A table of crystals that contain copper and their mean nearest-neighbour distance and formation energy

The table lists 18 crystals that contain copper. For each one it gives the mean nearest-neighbour distance and formation energy. All values were calculated with PBEsol in SIESTA.

```
crystal,mean nearest-neighbour distance (Å),formation energy (eV/atom)
ScInCu2O4 (C2/m),1.91,-1.839
Zn2CuGeO4 (R3m),1.96,-1.106
NaCu4SO3 (P3m1),2.01,-0.487
CrCuS2 (R-3m),2.20,-0.490
NaCu3S2 (C2/m),2.37,-0.457
LiCu2Si (Heusler),2.46,-0.261
AlNiCu2 (F-43m),2.47,-0.261
Al3Cu4 (I4/mmm),2.52,-0.188
Cu2Pt (CdI2 type),2.54,-0.083
Ni5CuSn6 (P-3m1),2.55,-0.157
KCu4Se3 (P4/mmm),2.56,-0.305
SrCu5 (P6/mmm),2.57,-0.024
CuAg (P4/nmm),2.57,0.072
CoCu2AuSn4 (P3m1),2.59,-0.023
Cu3AuSn4 (P-3m1),2.61,-0.038
CuPdSn (I4/mmm),2.64,-0.280
Al4Cu (I4/mmm),2.67,-0.083
RbCu4Te3 (P4/mmm),2.74,-0.136
```

At the top for mean nearest-neighbour distance stands RbCu4Te3, with 2.74 Å. At the bottom stands ScInCu2O4, with 1.91 Å. As a rule, the formation energy goes up with the mean nearest-neighbour distance. It is a tendency, not a law. Not every crystal fits. CuPdSn has a larger mean nearest-neighbour distance than Cu2Pt, 2.64 Å against 2.54 Å. Yet its formation energy is lower, −0.280 eV/atom against −0.083 eV/atom.